**Computed surface energy, mean nearest-neighbour distance and work function for films that contain copper**

For 10 films that contain copper, we calculated the surface energy, mean nearest-neighbour distance and work function with PBEsol, using VASP, and the results are collected in the table below.

| crystal | crystal structure | film | surface energy (J/m²) | mean nearest-neighbour distance (Å) | work function (eV) |
|---|---|---|---|---|---|
| TlCu2Se2(101) | I4/mmm | 11.0 Å | 0.4 | 2.545 | 5.22 |
| ZnCuTe2(11-20) | P3m1 | 6.2 Å | 0.4 | 2.518 | 5.29 |
| Al7Cu(110) | Pmmm | 11.4 Å | 0.9 | 2.714 | 4.14 |
| AlCu(110) | P4/mmm | 14.0 Å | 1.2 | 2.557 | 4.52 |
| Al3CoNiCu(010) | Amm2 | 6.1 Å | 1.7 | 2.447 | 4.74 |
| Zn3Ni2Cu(110) | P4/mmm | 5.7 Å | 1.7 | 2.446 | 4.61 |
| CoCu2(001) | I4/mmm | 5.5 Å | 1.8 | 2.452 | 4.83 |
| Ni3Cu4(100) | C2/m | 4.1 Å | 2.1 | 2.409 | 4.76 |
| CoCu(100) | P4/nmm | 5.4 Å | 2.3 | 2.389 | 4.82 |
| NiCu(100) | C2/m | 13.6 Å | 2.4 | 2.420 | 4.55 |

The values of the work function span from 4.14 eV, found for Al7Cu(110), to 5.29 eV, found for ZnCuTe2(11-20). Sorting the crystals by surface energy brings no visible order to their work function. For the 3 crystals that contain aluminium, the mean work function comes to 4.47 eV, against 4.87 eV for all others.